Below are formation energy and Fermi velocity of 14 crystals that contain molybdenum. We calculated them with SIESTA 5.4.2 at the RPBE level. The column for mean atomic mass comes from the formula alone.

| crystal | structure | formation energy (eV/atom) | mean atomic mass (u) | mean Fermi velocity (×10⁵ m/s) |
|---|---|---|---|---|
| TiNbMo2 | Imm2 | -0.1219 | 83.17 | 4.1 |
| Al2Mo | CdI2 type | -0.1422 | 49.97 | 4.2 |
| TiMoN2 | P4/mmm | -0.9707 | 42.96 | 5.2 |
| NbWMo | I4mm | -0.0916 | 124.23 | 7.7 |
| TiMoN2 | P-3m1 | -1.0330 | 42.96 | 3.5 |
| WMo | CsCl type | -0.0120 | 139.90 | 6.0 |
| MoP | WC type | -0.6351 | 63.46 | 5.9 |
| ZrW2Mo | P2/m | 0.0882 | 138.71 | 4.8 |
| Al3Mo | I4/mmm | -0.2591 | 44.22 | 3.0 |
| TaNbMo | I4mm | -0.1242 | 123.27 | 4.9 |
| NbMoN2 | Pmm2 | -0.7753 | 54.22 | 4.3 |
| WMo | R-3m | 0.3997 | 139.90 | 6.5 |
| TaWMo2 | P2/m | -0.0852 | 139.17 | 7.2 |
| MoSiC2 | P-4m2 | 0.3851 | 37.01 | 3.8 |

Crystals with a higher Fermi velocity mostly have a higher mean atomic mass as well. Compare TiMoN2 (P4/mmm) (Fermi velocity 5.2 ×10⁵ m/s, mean atomic mass 42.96 u) with TiNbMo2 (Fermi velocity 4.1 ×10⁵ m/s, mean atomic mass 83.17 u). Here the crystal with the higher Fermi velocity has the lower mean atomic mass.